Calculated values of the surface energy, mean nearest-neighbour distance and work function are reported for 11 films with (11-20) faces that contain silver. All calculations were performed with VASP at the r2SCAN level.

```json
[
  {"crystal": "BaAgF6(11-20)", "crystal structure": "R-3m", "film": "7.5 Å", "surface energy (J/m²)": 0.2, "mean nearest-neighbour distance (Å)": 2.0777, "work function (eV)": 7.86},
  {"crystal": "Ag2F(11-20)", "crystal structure": "CdI2 type", "film": "7.4 Å", "surface energy (J/m²)": 0.8, "mean nearest-neighbour distance (Å)": 2.4277, "work function (eV)": 4.23},
  {"crystal": "NiAg(11-20)", "crystal structure": "WC type", "film": "6.7 Å", "surface energy (J/m²)": 1.1, "mean nearest-neighbour distance (Å)": 2.4733, "work function (eV)": 4.22},
  {"crystal": "Al3CuAg(11-20)", "crystal structure": "P3m1", "film": "8.4 Å", "surface energy (J/m²)": 0.9, "mean nearest-neighbour distance (Å)": 2.5226, "work function (eV)": 4.49},
  {"crystal": "CuAg(11-20)", "crystal structure": "R-3m", "film": "8.3 Å", "surface energy (J/m²)": 1.2, "mean nearest-neighbour distance (Å)": 2.5901, "work function (eV)": 4.22},
  {"crystal": "InNiAg(11-20)", "crystal structure": "P3m1", "film": "6.6 Å", "surface energy (J/m²)": 1.0, "mean nearest-neighbour distance (Å)": 2.6587, "work function (eV)": 4.48},
  {"crystal": "InAgSe2(11-20)", "crystal structure": "R-3m", "film": "9.9 Å", "surface energy (J/m²)": 0.6, "mean nearest-neighbour distance (Å)": 2.6591, "work function (eV)": 4.88},
  {"crystal": "Ag3Pd(11-20)", "crystal structure": "P-6m2", "film": "5.6 Å", "surface energy (J/m²)": 1.2, "mean nearest-neighbour distance (Å)": 2.7462, "work function (eV)": 4.17},
  {"crystal": "InAg2Au(11-20)", "crystal structure": "P3m1", "film": "6.0 Å", "surface energy (J/m²)": 0.6, "mean nearest-neighbour distance (Å)": 2.7623, "work function (eV)": 4.30},
  {"crystal": "AgAu(11-20)", "crystal structure": "WC type", "film": "7.1 Å", "surface energy (J/m²)": 1.1, "mean nearest-neighbour distance (Å)": 2.7867, "work function (eV)": 4.67},
  {"crystal": "Ag(11-20)", "crystal structure": "R-3m", "film": "4.3 Å", "surface energy (J/m²)": 1.1, "mean nearest-neighbour distance (Å)": 2.8120, "work function (eV)": 4.29}
]
```

As a general tendency, crystals whose surface energy is higher have a smaller work function. One counterexample is found in AgAu(11-20), whose surface energy is higher than that of Ag2F(11-20) (1.1 J/m² against 0.8 J/m²) while its work function is larger (4.67 eV against 4.23 eV).